Listed are 7 point defects in crystals that contain zinc with their defect formation energy, maximum shift of a host atom and outward shift of the neighbours, as calculated with SevenNet-l3i5 in SevenNet.

```
crystal     crystal structure                                             defect  defect formation energy (eV)  max. shift of a host atom (Å)  mean outward shift of neighbours (Å)
Mg3Zn2CdO6               P3m1  Zn-on-Mg antisite (site 2 of 3), cell of 36 atoms                          2.39                          0.020                                 0.012
Mg5ZnO6                  Cmmm  Zn-on-Mg antisite (site 2 of 3), cell of 24 atoms                          2.79                          0.032                                 0.027
MgZn3CdSe5               Imm2  Cd-on-Zn antisite (site 2 of 3), cell of 30 atoms                          0.21                          0.174                                 0.160
MgZnO2                   R-3m                        O vacancy, cell of 63 atoms                          5.10                          0.192                                -0.046
Mg2ZnO3                  Immm          O vacancy (site 2 of 2), cell of 29 atoms                          5.64                          0.299                                -0.059
ZnS                       R3m          S vacancy (site 3 of 5), cell of 29 atoms                          3.93                          0.609                                -0.274
MgZn2As2P4              P-42m                       Zn vacancy, cell of 35 atoms                         -1.73                          1.751                                 0.530
```

Crystals with a higher defect formation energy mostly have a smaller outward shift of the neighbours. The Zn-on-Mg antisite in Mg5ZnO6 departs from this. Its defect formation energy is higher than that of the Zn-on-Mg antisite in Mg3Zn2CdO6 (2.79 eV against 2.39 eV), yet its outward shift of the neighbours is larger (0.027 Å against 0.012 Å).

The defect formation energy ranges from -1.73 eV for the Zn vacancy in MgZn2As2P4 to 5.64 eV for the O vacancy in Mg2ZnO3. Separating the 4 crystals that contain oxygen gives a mean defect formation energy of 3.98 eV for them and 0.80 eV for the rest.